This table holds calculated degree of spin polarisation near the Fermi level, net spin moment per atom and Fermi velocity for 8 crystals of space group R-3m. The method is PBE, and the program is CP2K.

```
crystal  degree of spin polarisation (%)  net moment per atom (μB)  mean Fermi velocity (×10⁵ m/s)
KTiS2                                 73                     0.244                            1.91
FeMo                                  21                     0.819                            3.74
MnMo                                   3                     0.965                            4.21
CoPt                                  65                     1.088                            3.94
FeNi3                                 71                     1.154                            2.76
FeAg                                  68                     1.449                            3.96
FePd                                  69                     1.645                            3.75
FeCo                                  66                     2.130                            3.00
```

Crystals with a higher Fermi velocity mostly have a lower degree of spin polarisation near the Fermi level. FeAg and FeMo go against this. FeAg has the higher Fermi velocity, 3.96 ×10⁵ m/s to 3.74 ×10⁵ m/s, while its degree of spin polarisation near the Fermi level of 68 % is higher than the 21 % of FeMo. FePd and FeCo also break the tendency. FePd has the higher Fermi velocity of the two, 3.75 ×10⁵ m/s against 3.00 ×10⁵ m/s, while its degree of spin polarisation near the Fermi level of 69 % is higher than the 66 % of FeCo. The Fermi velocity ranges from 1.91 ×10⁵ m/s for KTiS2 up to 4.21 ×10⁵ m/s for MnMo.